The minimum direct gap, density, volume per atom and effective hole mass of selected crystals that contain calcium, as calculated

The table below collects the minimum direct gap, density, volume per atom and effective hole mass for 7 crystals that contain calcium. Every value comes from an rSCAN calculation carried out in VASP.

```
crystal,minimum direct gap (eV),density (g/cm³),volume per atom (Å³),hole mass (mₑ)
Ba4CaO5 (I4/m),2.54,5.652,19.67,0.97
Ca2TaAlO6 (P4/mmm),2.66,5.534,11.53,1.22
CaSnB2O6 (R-3),5.09,4.192,10.95,2.53
CaZnSe2 (P3m1),1.84,3.828,28.57,0.70
CaSe (rock salt),3.42,3.780,26.15,0.43
CaZnSeS (P3m1),2.27,3.384,26.55,0.55
CaCl2 (fluorite),5.34,2.467,24.90,0.96
```

The effective hole mass is largest for CaSnB2O6, with 2.53 mₑ, and smallest for CaSe, with 0.43 mₑ. Across the table, crystals with a larger effective hole mass tend to have a smaller volume per atom, although the trend is not strict. An example that runs the other way is CaZnSe2, whose effective hole mass of 0.70 mₑ is larger than the 0.43 mₑ of CaSe, while its volume per atom, 28.57 Å³, is larger than the 26.15 Å³ found for CaSe.